We calculated the mean nearest-neighbour distance, density of states near the Fermi level and maximum atomic spin moment of 10 films with (101) faces that contain aluminium with PBEsol. The calculations were run in the unnamed plane-wave code, and the results are collected in the table below.

| crystal | crystal structure | film | mean nearest-neighbour distance (Å) | DOS within 0.2 eV of the Fermi level (states/eV per atom) | max. spin moment of an atom (μB) |
|---|---|---|---|---|---|
| V4Al2Fe5Co(101) | – | 11 Å, Co at the surface | 2.341 | 0.83 | 0.68 |
| TiAl9Co8Ru2(101) | – | 11 Å, Ti at the surface | 2.417 | 0.66 | 1.32 |
| Al2Fe3Ni5(101) | – | 10 Å, Al at the surface | 2.450 | 0.71 | 2.49 |
| V4Al2Fe5Cu(101) | – | 11 Å, Cu at the surface | 2.409 | 0.76 | 0.98 |
| MnAl(101) | P4/mmm | 6.4 Å | 2.560 | 0.77 | 2.78 |
| Al4GaCo5(101) | P4/mmm | 11.1 Å | 2.406 | 0.60 | 1.36 |
| Al9Co8CuRu2(101) | – | 11 Å, Cu at the surface | 2.428 | 0.66 | 1.47 |
| V2AlFe3(101) | P4/mmm | 10.8 Å | 2.349 | 0.74 | 1.81 |
| Al9Co8Ru2Ge(101) | – | 11 Å, Ge at the surface | 2.431 | 0.66 | 1.42 |
| Al5Co4Ru(101) | – | 11 Å, Al at the surface | 2.429 | 0.64 | 1.45 |

Of the crystals listed, MnAl(101) has the largest mean nearest-neighbour distance, at 2.560 Å, and V4Al2Fe5Co(101) has the smallest mean nearest-neighbour distance, at 2.341 Å. Broadly, the maximum atomic spin moment follows the mean nearest-neighbour distance: a larger mean nearest-neighbour distance mostly goes with a larger maximum atomic spin moment. One exception is TiAl9Co8Ru2(101). Its mean nearest-neighbour distance is larger than that of V2AlFe3(101) (2.417 Å against 2.349 Å), yet its maximum atomic spin moment is smaller (1.32 μB against 1.81 μB). V4Al2Fe5Co(101) and V2AlFe3(101) have nearly the same mean nearest-neighbour distance (2.341 Å and 2.349 Å), but clearly different maximum atomic spin moments: 0.68 μB and 1.81 μB.